We calculated the maximum atomic spin moment, work function and density of states near the Fermi level of 7 films with (11-20) faces with LDA, using GPAW, and the results are given below. Structural relaxation had been done separately, with PBE.

```
crystal          crystal structure                    film  max. spin moment of an atom (μB)  work function (eV)  DOS within 0.2 eV of the Fermi level (states/eV per atom)
AlCo(11-20)                   R-3m                   5.4 Å                              0.98                 4.4                                                        1.0
CoAg(11-20)                WC type                   4.1 Å                              1.91                 4.7                                                        1.2
FeCo(11-20)                   R-3m                   6.3 Å                              2.80                 3.9                                                        1.3
Co3Ag2Rh(11-20)                  –  8 Å, Rh at the surface                              1.94                 4.8                                                        1.4
TiMnSb2(11-20)               P-3m1                   8.0 Å                              3.53                 4.7                                                        0.8
Co3Ag2Ru(11-20)                  –  8 Å, Ru at the surface                              1.91                 4.6                                                        1.4
Co3Ag2Pd(11-20)                  –  8 Å, Pd at the surface                              1.91                 4.8                                                        1.3
```

We saw no clear link between the maximum atomic spin moment and the work function of these crystals. Of all entries, the maximum atomic spin moment was largest for TiMnSb2(11-20) (3.53 μB) and smallest for AlCo(11-20) (0.98 μB).